Calculated mean nearest-neighbour distance and net spin moment per atom of crystals of space group Pm

For 8 crystals of space group Pm, the table gives the mean nearest-neighbour distance and net spin moment per atom obtained from PBEsol calculations in VASP. From the formula alone follows the mean atomic mass, which is therefore not a calculated quantity.

```
crystal       mean nearest-neighbour distance (Å)  net moment per atom (μB)  mean atomic mass (u)
MgCdCo2O4                                  1.9719                       0.8                    40
LiNbFeBiO6                                 1.9165                       0.5                    46
MnAl5Co2CuPt                               2.4815                       0.2                    57
Co5Pd3                                     2.4643                       1.2                    77
Fe6Ni2AsP3                                 2.1967                       0.6                    52
MnFe2CoB4                                  1.9539                       0.5                    34
MnAl5Co2PtIr                               2.4867                       0.1                    70
Co8AsP3                                    2.1892                       0.1                    53
```

- Crystals with a higher mean atomic mass mostly have a larger mean nearest-neighbour distance as well.
- The tendency does not hold for LiNbFeBiO6 and MgCdCo2O4. Of the two, LiNbFeBiO6 has the higher mean atomic mass (46 u against 40 u), while its mean nearest-neighbour distance is smaller: 1.9165 Å against 1.9719 Å.
- At 2.4867 Å, the mean nearest-neighbour distance of MnAl5Co2PtIr is the largest in the set. That of LiNbFeBiO6, 1.9165 Å, is the smallest.